**Effective hole mass and band gap computed for crystals of four elements**

What follows is a table of effective hole mass and band gap for 15 crystals of four elements, computed with LAK in VASP. Before these calculations, the structures were relaxed with r2SCAN, which is a different method from the one used for the values here.

\begin{tabular}{lrr}
\hline
crystal & hole mass (mₑ) & band gap (eV) \\
\hline
TiSiGe2O8 (Cmmm) & 1.5 & 2.39 \\
LaTaPb2O6 (C2/m) & 0.9 & 2.48 \\
Cd4Te2SeS (Pm) & 0.3 & 0.75 \\
Sc2AlGaAs4 (Amm2) & 0.8 & 1.09 \\
AlGaIn3P5 (R3m) & 0.3 & 1.64 \\
Cd4TeSe2S (Cm) & 0.3 & 1.02 \\
YSc4InN6 (C2/m) & 0.5 & 1.39 \\
AlGaIn3P5 (Imm2) & 0.3 & 2.06 \\
Al3Ga2As4P (Imm2) & 0.3 & 2.03 \\
AlGaIn2N4 (I-4) & 0.5 & 1.70 \\
K2ScAuCl6 (Fm-3m) & 0.9 & 2.46 \\
KLaZr2O6 (I-42m) & 1.4 & 4.36 \\
Tl3SeO4F (I4/mcm) & 0.9 & 3.46 \\
Sc2Ga2InN5 (R3m) & 0.7 & 2.26 \\
HfSnPb2O6 (C2/m) & 1.1 & 3.05 \\
\hline
\end{tabular}

As a rough guide, the crystals whose band gap is larger are mostly also the ones whose effective hole mass is larger. The tendency does not hold for AlGaIn3P5 (Imm2) and Sc2AlGaAs4. Although AlGaIn3P5 (Imm2) has a larger band gap (2.06 eV against 1.09 eV), its effective hole mass (0.3 mₑ) is smaller than that of Sc2AlGaAs4 (0.8 mₑ).